Computed effective electron mass and minimum optical phonon frequency of crystals that contain barium

For 8 crystals that contain barium, the effective electron mass and minimum optical phonon frequency were computed with PBE in VASP. The table shows them.

\begin{tabular}{lrrr}
\hline
crystal & structure & electron mass (mₑ) & min. optical phonon at Γ (cm⁻¹) \\
\hline
Ba2TaAlO6 & Fm-3m & 0.9 & 133.8 \\
Ba2TaBiO6 & Fm-3m & 0.7 & -135.6 \\
Ba3CdF8 & Pm-3m & 0.6 & -102.9 \\
BaCaZr2O6 & P4/mmm & 0.5 & -141.1 \\
BaSrTiSnO6 & Pmmm & 0.4 & -261.2 \\
CsBaI3 & cubic perovskite & 0.4 & -26.0 \\
BaNaTiBiO6 & F-43m & 0.3 & -97.7 \\
BaSrSnPbO6 & I-4 & 0.3 & -90.9 \\
\hline
\end{tabular}

Of the crystals in the table, Ba2TaAlO6 has the highest minimum optical phonon frequency, 133.8 cm⁻¹, and BaSrTiSnO6 the lowest minimum optical phonon frequency, −261.2 cm⁻¹. Across these crystals, the minimum optical phonon frequency says little about the effective electron mass.

Read any negative phonon frequency in the table as imaginary. An imaginary frequency means the structure is not stable in this form. These results say nothing about whether every crystal here can be made, and some exist only on paper.